Worked example: density of states near the Fermi level, change in volume per atom and distance to the site's neighbours of point defects in crystals that contain palladium

Here are 10 point defects in crystals that contain palladium together with their density of states near the Fermi level, change in volume per atom and distance to the site's neighbours. These values are calculated, not measured: the method is LDA, and the program is GPAW.

```
crystal,crystal structure,defect,DOS within 0.4 eV of the Fermi level (states/eV per atom),change in volume (%),mean distance to neighbours (Å)
LaPd2Si2,I4/mmm,"25% Al, +1.5% biaxial strain in the (001) plane",0.578,1.0,2.5297
PdSe2,Pa-3,25% Cu,0.565,-1.5,2.5101
Ti3PdSi4,Pm,25% Bi,0.544,13.3,2.8742
SrPd2Ge2,I4/mmm,25% As,0.524,-0.1,2.5310
PdTeSe,P3m1,"Cl-doped, cell of 27 atoms",0.423,0.5,2.5905
CoNiPd2Ge4,Pm,25% Ga,0.374,-0.4,2.5556
PdPtSi2,Pmc2_1,"25% As, +2.4% biaxial strain in the (010) plane",0.315,2.0,2.6735
AgAuPd4Sn4,Pm,12.5% Sb,0.310,0.4,2.8690
LiAl2Pd,Heusler,"Mn-doped, cell of 32 atoms",0.275,-0.8,2.5224
Ni2Pd4Ge3,Amm2,25% Li,0.211,-3.1,2.5201
```

The change in volume per atom ranges from -3.1 % for Ni2Pd4Ge3 with 25% Li up to 13.3 % for Ti3PdSi4 with 25% Bi. Now compare change in volume per atom with distance to the site's neighbours. On the whole, the crystals with a larger change in volume per atom are also the ones whose distance to the site's neighbours is larger. Compare LaPd2Si2 with 25% Al and CoNiPd2Ge4 with 25% Ga. LaPd2Si2 with 25% Al has the larger change in volume per atom, 1.0 % against -0.4 %. But its distance to the site's neighbours, 2.5297 Å, is smaller than the 2.5556 Å of CoNiPd2Ge4 with 25% Ga. Splitting the table helps here. The 3 crystals that contain silicon average 5.4 % in change in volume per atom, while the rest average -0.7 %.